For 10 crystals of space group P3m1 that contain sulfur, the mean nearest-neighbour distance and band gap were computed with r2SCAN in the unnamed plane-wave code. The table shows them.

```
crystal,mean nearest-neighbour distance (Å),band gap (eV)
MgHgS2,2.4859,1.164
Cd3Te2S,2.6899,0.584
Zn4SeS3,2.3457,2.170
Hg3Te2S,2.7043,0.000
ZnHgS2,2.3973,0.647
Mg4TeSe2S,2.5591,2.236
Zn3Te2S,2.4882,0.862
CdHgSn2S4,2.6811,0.000
CdHg2S3,2.5566,0.240
Hg3TeS2,2.6032,0.000
```

Crystals with a larger band gap mostly have a smaller mean nearest-neighbour distance, though not without exceptions. Mg4TeSe2S and ZnHgS2 go against this. The band gap of Mg4TeSe2S is larger (2.236 eV against 0.647 eV), but its mean nearest-neighbour distance is larger (2.5591 Å against 2.3973 Å). The mean nearest-neighbour distance is largest for Hg3Te2S (2.7043 Å) and smallest for Zn4SeS3 (2.3457 Å).